Consider the following 11 crystals that contain niobium. Their minimum optical phonon frequency, formation energy and maximum zone-centre phonon frequency without LO shift were calculated using MACE at the MACE-MPA-0 level, and the results are given in the table.

| crystal | structure | min. optical phonon at Γ (cm⁻¹) | formation energy (eV/atom) | max. phonon at Γ, no LO shift (cm⁻¹) |
|---|---|---|---|---|
| ZrHf2NbSi4 | Pmmm | -96 | -0.4378 | 371 |
| NbCoRu2 | P4/mmm | 88 | -0.1059 | 192 |
| KLiNb2O6 | R3m | -34 | -2.5751 | 866 |
| RbLiNb2O6 | R3 | 68 | -2.5865 | 755 |
| TaNbRu2 | P4/mmm | 75 | -0.2766 | 183 |
| HfNb2V3N6 | P3m1 | 25 | -1.1074 | 520 |
| ZrHf2NbO8 | Amm2 | 65 | -3.3418 | 660 |
| TaNb4CN4 | P3m1 | 73 | -0.8753 | 545 |
| NbMoB4 | Pmmm | 106 | -0.4983 | 758 |
| K2TaNbSe6 | Pmm2 | 18 | -0.8260 | 289 |
| ZrHfNb2O8 | Amm2 | 52 | -3.0053 | 635 |

Looking down the maximum zone-centre phonon frequency without LO shift column, the values run from 183 cm⁻¹ for TaNbRu2 up to 866 cm⁻¹ for KLiNb2O6. The formation energy and the maximum zone-centre phonon frequency without LO shift broadly move in opposite directions: the crystals with a higher formation energy are, for the most part, those with a lower maximum zone-centre phonon frequency without LO shift. This does not hold for every pair. Although the formation energy of KLiNb2O6 (-2.5751 eV/atom) is higher than that of ZrHf2NbO8 (-3.3418 eV/atom), the maximum zone-centre phonon frequency without LO shift of KLiNb2O6 is higher: 866 cm⁻¹ against 660 cm⁻¹. Negative entries in the table of phonon frequencies are to be read as imaginary frequencies, and their presence shows that the structure, as given, is not stable.